## Calculated band gap, ionisation energy and electron affinity for films with (11-20) faces

The numbers in this table are calculated, not measured: band gap, ionisation energy and electron affinity for 8 films with (11-20) faces, from HSE06@PBE runs in GPAW. All geometries had been relaxed with r2SCAN before this step.

| crystal | crystal structure | film | band gap (eV) | ionisation energy (eV) | electron affinity (eV) |
|---|---|---|---|---|---|
| AlInAsP(11-20) | P3m1 | 8.2 Å | 2.377 | 5.849 | 3.5 |
| ZnCdTeSe(11-20) | R3m | 6.4 Å | 2.310 | 5.964 | 3.7 |
| ZnCd2TeSe2(11-20) | P3m1 | 6.6 Å | 2.275 | 6.039 | 3.8 |
| Li2HCl(11-20) | R-3m | 11.6 Å | 4.610 | 6.150 | 1.5 |
| MgCdTe2(11-20) | P3m1 | 4.6 Å | 3.312 | 6.285 | 3.0 |
| ZnCdSe2(11-20) | R3m | 8.3 Å | 2.424 | 6.335 | 3.9 |
| MgZnO2(11-20) | P3m1 | 6.5 Å | 3.996 | 7.213 | 3.2 |
| CsClO3(11-20) | R3m | 6.3 Å | 6.526 | 7.342 | 0.8 |

The electron affinity of ZnCdSe2(11-20) is largest in the table at 3.9 eV, while that of CsClO3(11-20) is smallest at 0.8 eV. In most cases the crystal with the larger electron affinity has the smaller band gap.

Not every pair follows it. For ZnCdSe2(11-20) the electron affinity is 3.9 eV and for ZnCdTeSe(11-20) it is 3.7 eV, but the band gap of ZnCdSe2(11-20) (2.424 eV) is larger than that of ZnCdTeSe(11-20) (2.310 eV). The 4 crystals that contain zinc have a mean electron affinity of 3.6 eV. For the others the mean is 2.2 eV.